**Crystals that contain oxygen: density, band gap and mean nearest-neighbour distance**

15 crystals that contain oxygen were calculated with OFR2 in VASP. The table gives their density, band gap and mean nearest-neighbour distance. The column of mean atomic mass was taken from the formulas, not computed.

```
crystal     structure  mean atomic mass (u)  density (g/cm³)  band gap (eV)  mean nearest-neighbour distance (Å)
HfO2           Pca2_1                 70.16             10.7           4.45                               2.0518
Bi2SO2         I4/mmm                 96.40              9.2           0.88                               2.4797
Cd3SnO          Pm-3m                 94.39              7.9           0.00                               2.5108
Zn3SnO          Pm-3m                 66.17              7.1           0.00                               2.3072
HfSiO4       I4_1/amd                 45.10              7.0           5.50                               1.7106
ZrSeO          P4/nmm                 62.06              7.0           0.74                               2.4213
NbInO4           P2/c                 45.29              6.2           3.31                               1.9544
CsNbO3           P4mm                 54.76              5.2           1.69                               2.1056
MgZn2O3          P3m1                 33.84              4.8           1.18                               1.9694
KNbO3            P4mm                 36.00              4.7           1.62                               2.0941
Ba2Al3InO8         P3                 42.74              4.5           2.90                               1.9240
Sr3GaO          Pm-3m                 69.72              4.4           0.00                               2.7536
Al2O3            R-3c                 20.39              4.0           6.27                               1.8597
Ca3GaO          Pm-3m                 41.19              3.2           0.00                               2.5664
SnSiO4           Pmma                 35.13              2.6           2.43                               1.7092
```

A larger mean nearest-neighbour distance tends to go with a smaller band gap in this set. HfO2 and SnSiO4 go against this: HfO2 has the larger mean nearest-neighbour distance (2.0518 Å against 1.7092 Å), yet its band gap is larger, 4.45 eV against 2.43 eV. With mean nearest-neighbour distances of 1.7106 Å and 1.7092 Å, HfSiO4 and SnSiO4 are almost equal in mean nearest-neighbour distance, while their band gaps of 5.50 eV and 2.43 eV differ clearly.